The table below lists the minimum direct gap, energy above the bulk, ionisation energy and electron affinity of 9 sheets that contain oxygen, all calculated with r2SCAN+D3(BJ) in GPAW.

```
crystal           form  minimum direct gap (eV)  energy above the bulk (J/m²)  ionisation energy (eV)  electron affinity (eV)
PbO           3 layers                     2.93                          0.37                    4.98                    2.34
Bi2S2O        2 layers                     0.89                          0.61                    5.06                    4.20
CaH2O2        3 layers                     4.52                          0.52                    5.14                    0.62
As2O3         2 layers                     4.26                          0.21                    6.25                    2.06
BiIO          3 layers                     2.24                          0.27                    6.60                    4.69
Hg4TeSO8  single layer                     2.86                          0.53                    7.21                    4.43
Ge2CO2        2 layers                     2.13                          0.47                    7.80                    5.66
AlClO         2 layers                     7.10                          0.25                    8.24                    1.36
AsPO4         2 layers                     4.76                          0.99                    9.12                    4.37
```

- The electron affinity is largest for Ge2CO2 (5.66 eV) and smallest for CaH2O2 (0.62 eV).
- Crystals with a larger electron affinity tend to have a smaller minimum direct gap, although the trend is not strict.
- Look at BiIO and Bi2S2O to see that the rule is not strict: BiIO has a larger electron affinity (4.69 eV against 4.20 eV), but a larger minimum direct gap (2.24 eV against 0.89 eV).